**Calculated defect formation energy, gap between filled and empty levels and outward shift of the neighbours of point defects in crystals that contain oxygen**

We calculate the defect formation energy, gap between filled and empty levels and outward shift of the neighbours of 7 point defects in crystals that contain oxygen with PBEsol in GPAW, and the table below gives the results.

| crystal | crystal structure | defect | defect formation energy (eV) | gap between filled and empty levels (eV) | mean outward shift of neighbours (Å) |
|---|---|---|---|---|---|
| Cu2O | R-3m | O vacancy, cell of 23 atoms | 2.574 | 1.3 | -0.263 |
| BiAsO4 | P2_1/c | O vacancy (site 3 of 4), cell of 23 atoms | 1.578 | 3.1 | -0.229 |
| ZrO2 | P4_2/nmc | Zr vacancy, cell of 23 atoms | 16.676 | 0.2 | 0.057 |
| SrTiO3 | cubic perovskite | Sr vacancy, cell of 39 atoms | 8.752 | 0.0 | 0.082 |
| TiSi2GeO8 | Immm | Ti-on-Si antisite, cell of 36 atoms | -0.842 | 1.5 | 0.114 |
| ScAl2InO6 | R3 | In vacancy, cell of 39 atoms | 8.200 | 0.0 | 0.133 |
| ScAl3O6 | R3 | Al vacancy (site 3 of 3), cell of 39 atoms | 11.941 | 0.0 | 0.183 |

- The Ti-on-Si antisite in TiSi2GeO8 gives the lowest defect formation energy we find in this table, -0.842 eV, while the Zr vacancy in ZrO2 gives the highest defect formation energy, 16.676 eV.
- As a tendency, the table pairs a larger gap between filled and empty levels with a lower defect formation energy.
- The tendency does not hold for the Zr vacancy in ZrO2 and the Sr vacancy in SrTiO3. Although the Zr vacancy in ZrO2 has the larger gap between filled and empty levels of the two, 0.2 eV against 0.0 eV, its defect formation energy of 16.676 eV is higher than the 8.752 eV of the Sr vacancy in SrTiO3.

All defects here are neutral. Their energies assume that atoms are exchanged with the pure elements.